### Computed transverse speed of sound, Young's modulus and c-axis phonon-limited resistivity at 300 K of crystals that contain ruthenium

The table lists 6 crystals that contain ruthenium together with their transverse speed of sound, Young's modulus and c-axis phonon-limited resistivity at 300 K. All values were calculated with PBEsol in the unnamed code.

```
crystal    structure  transverse speed of sound (km/s)  Young's modulus (GPa)  c-axis phonon-limited resistivity at 300 K (μΩ cm)
AlCu2Ru        P-3m1                              2.98                 195.32                                               26.03
Al6Ru            R-3                              4.07                 174.95                                               19.04
Al3NiCuRu       P4mm                              3.56                 217.27                                               15.39
PtRhRu2         P4mm                              3.47                 456.17                                               13.93
CuAgIrRu        P4mm                              2.76                 272.23                                               12.60
Al3NiRhRu       P4mm                              3.89                 285.16                                                8.30
```

For most crystals here, the c-axis phonon-limited resistivity at 300 K and the Young's modulus change in opposite directions. A higher c-axis phonon-limited resistivity at 300 K usually comes with a lower Young's modulus. The tendency does not hold everywhere. Take AlCu2Ru and Al6Ru. The c-axis phonon-limited resistivity at 300 K of AlCu2Ru is 26.03 μΩ cm and that of Al6Ru is 19.04 μΩ cm, so AlCu2Ru has the higher c-axis phonon-limited resistivity at 300 K. Even so, the Young's modulus of AlCu2Ru is higher than that of Al6Ru, 195.32 GPa compared with 174.95 GPa. AlCu2Ru has the highest c-axis phonon-limited resistivity at 300 K in the table, 26.03 μΩ cm. At the other end, Al3NiRhRu has the lowest c-axis phonon-limited resistivity at 300 K, 8.30 μΩ cm.